Table 1 lists the change in volume per atom and distance to the site's neighbours of 14 tungsten-doped crystals, calculated at the EAM level with LAMMPS 22 Jul 2025.

```
crystal  crystal structure                                                            defect  change in volume (%)  mean distance to neighbours (Å)
TaCo2          cubic Laves                                         W-doped, cell of 24 atoms                  2.82                           2.4931
FeCo             CsCl type                                         W-doped, cell of 32 atoms                  1.26                           2.5117
Pd                     fcc                                         W-doped, cell of 27 atoms                  1.07                           2.7642
Cu                     fcc                                         W-doped, cell of 27 atoms                  1.04                           2.5867
Fe                     bcc                                         W-doped, cell of 32 atoms                  0.66                           2.5232
Au                     fcc                                         W-doped, cell of 27 atoms                  0.39                           2.8770
TiPt3           Cu3Au type                                         W-doped, cell of 32 atoms                  0.27                           2.8004
Re                     hcp                                         W-doped, cell of 36 atoms                  0.25                           2.7686
PtMo3                Pm-3n                                         W-doped, cell of 32 atoms                  0.16                           2.9322
Mo                     bcc                                         W-doped, cell of 32 atoms                  0.09                           2.7331
TiMo3                Pm-3n                                         W-doped, cell of 32 atoms                  0.07                           2.9504
TaAlCo2            Heusler                                         W-doped, cell of 32 atoms                 -0.05                           2.6089
TiTaAl6             P4/mmm  W-doped, +1% biaxial strain in the (001) plane, cell of 32 atoms                 -0.06                           2.8816
Ta                     bcc                                         W-doped, cell of 32 atoms                 -0.45                           2.8640
```

The change in volume per atom ranges from -0.45 % for W-doped Ta to 2.82 % for W-doped TaCo2. Crystals with a larger distance to the site's neighbours tend to have a smaller change in volume per atom. Exceptions do occur. W-doped Au has a larger distance to the site's neighbours than W-doped TaAlCo2 (2.8770 Å against 2.6089 Å), yet its change in volume per atom is larger (0.39 % against -0.05 %).